The table below lists the maximum shift of a host atom and defect formation energy of 6 point defects in crystals that contain rhenium, all calculated with PBE in GPAW 26.7.0.

```
crystal   crystal structure                                                     defect  max. shift of a host atom (Å)  defect formation energy (eV)
ReMo                   R-3m                        Re-on-Mo antisite, cell of 32 atoms                           0.02                          −0.8
TiTaRe2             Heusler                        Ti-on-Ta antisite, cell of 32 atoms                           0.02                           0.2
NbReSi4                C2/m                        Re-on-Nb antisite, cell of 36 atoms                           0.03                           0.9
NbReWS6                   –  S vacancy (next to 2 Nb and 1 W), sheet, cell of 26 atoms                           0.08                           2.7
ReTeS                 F-43m                         Re-on-S antisite, cell of 24 atoms                           0.13                           5.2
Li2ReCl6                  –                        Re vacancy, sheet, cell of 35 atoms                           0.56                           6.0
```

The defect formation energy and the maximum shift of a host atom mostly rose together: crystals with a higher defect formation energy generally showed a larger maximum shift of a host atom. The defect energies were for neutral defects, with atoms added or removed by exchange with the pure elements.